## Point defects in crystals that contain aluminium: change in volume per atom and distance to the site's neighbours

Using PBE in CP2K, I worked out the change in volume per atom and distance to the site's neighbours for 10 point defects in crystals that contain aluminium, and these calculated values make up the table below.

| crystal | crystal structure | defect | change in volume (%) | mean distance to neighbours (Å) |
|---|---|---|---|---|
| GaAlAs2 | F-43m | 25% Sn | 4.96 | 2.6825 |
| AlGaO3 | R32 | 8.33% F | 4.80 | 2.2544 |
| Ta3AlC2 | P6_3/mmc | 25% Cd | 1.66 | 3.0935 |
| AlPt | P2_13 | Cd-doped, cell of 32 atoms | 1.58 | 2.7646 |
| ScAl2P3 | P-6m2 | Se-doped, cell of 24 atoms | 1.20 | 2.6617 |
| Al3InC3 | P-6m2 | Pb-doped, cell of 28 atoms | 0.69 | 2.2716 |
| Ti4AlSi3 | I4/mmm | 6.25% Ta | 0.35 | 2.7736 |
| BaAlGe | P-6m2 | Zn-doped, +2.25% biaxial strain in the (0001) plane, cell of 24 atoms | -0.43 | 2.5677 |
| Al6Cu2Pt | P-3m1 | 16.7% Si | -2.18 | 2.5004 |
| AlInSbP | R3m | 25% Ge | -3.55 | 2.5871 |

Ta3AlC2 with 25% Cd comes out with the largest distance to the site's neighbours in the table, 3.0935 Å, whilst AlGaO3 with 8.33% F has the smallest distance to the site's neighbours, 2.2544 Å. The distance to the site's neighbours and the change in volume per atom do not appear to be related in any obvious way here. AlGaO3 with 8.33% F (distance to the site's neighbours 2.2544 Å) and Pb-doped Al3InC3 (distance to the site's neighbours 2.2716 Å) are nearly identical in distance to the site's neighbours but not in change in volume per atom, which is 4.80 % and 0.69 % respectively.